Calculations with PET-MAD-S 1.6+D3(BJ) in UPET 0.3.1 have now been completed for 8 crystals of three elements, and the table presents the resulting elastic constant C33, elastic constant C13 and volume per atom.

```
crystal,C33 (GPa),C13 (GPa),volume per atom (Å³)
GaAlN2 (P3m1),386.4,99,10.80
SiPbC2 (P3m1),288.8,55,14.07
Hg4Te3Se (R3m),69.9,30,33.45
MgHgS2 (P-4m2),64.7,53,23.94
TiAsCl (P3m1),58.7,10,20.60
GaInSe2 (P6_3mc),39.9,11,26.87
MoSeS (R3m),39.3,8,19.16
BiSbI6 (P312),17.7,4,41.67
```

At the upper end of the range, GaAlN2 reaches an elastic constant C33 of 386.4 GPa. At the lower end stands BiSbI6, with 17.7 GPa. A higher elastic constant C13 is, for the most part, accompanied by a higher elastic constant C33. The comparison of MgHgS2 with Hg4Te3Se runs against this tendency. Although the elastic constant C13 of MgHgS2 is higher, at 53 GPa compared with 30 GPa, its elastic constant C33 of 64.7 GPa is lower than the 69.9 GPa of Hg4Te3Se.